## Computed densities of states near the Fermi level for crystals of space group Pmm2

We calculated the densities of states near the Fermi level of 10 crystals of space group Pmm2 with r2SCAN in VASP and list the results below. Before these calculations, the geometries were relaxed with PBEsol. The mean atomic mass requires no calculation, since the formula alone fixes it.

```
crystal      mean atomic mass (u)  DOS within 0.2 eV of the Fermi level (states/eV per atom)
ScAlTe2H2                    54.9                                                       0.19
MnNi6Pt                      75.3                                                       1.08
Hg3SbP                      150.9                                                       0.31
LuYGa2In4                   107.8                                                       0.38
ZrTi2TaSi4                   60.0                                                       0.50
Zn3SbP                       69.8                                                       0.15
Fe2Ni3PdPt2                  98.0                                                       0.58
Cd3SbP                       98.0                                                       0.16
AlCu4Ag3                     75.6                                                       0.26
Mn2CoNi4Pt                   74.8                                                       0.60
```

The mean atomic mass and the density of states near the Fermi level show no clear relation in this table. Moving down the group gives a steady rise in density of states near the Fermi level: Zn3SbP 0.15 states/eV per atom, Cd3SbP 0.16 states/eV per atom, Hg3SbP 0.31 states/eV per atom. The 3 crystals that contain platinum have a mean density of states near the Fermi level of 0.75 states/eV per atom, the others one of 0.28 states/eV per atom.